Calculated band gaps for crystals of space group R3m

The following band gaps of 7 crystals of space group R3m were calculated with FLEUR at the WC level. All crystal structures are those relaxed with HSE06 before the present runs. Unlike the other columns, the mean atomic mass follows directly from the formula.

```
crystal     band gap (eV)  mean atomic mass (u)
CdSnPb2Se4            0.2                 120.2
Sn4Se7S               0.4                  88.3
GeTe                  0.5                 100.1
InBN2                 0.9                  38.4
ScBN2                 2.5                  20.9
GaBN2                 2.8                  27.1
AlBN2                 3.1                  16.5
```

In general, the mean atomic mass is lower where the band gap is larger. Compare GeTe with Sn4Se7S: the band gap is 0.5 eV against 0.4 eV, while the mean atomic mass is 100.1 u against 88.3 u, so the mean atomic mass of GeTe is higher despite its larger band gap. The series AlBN2 3.1 eV, GaBN2 2.8 eV, InBN2 0.9 eV replaces one element by the next in its group, and the band gap decreases each time. The band gap ranges from 0.2 eV for CdSnPb2Se4 to 3.1 eV for AlBN2.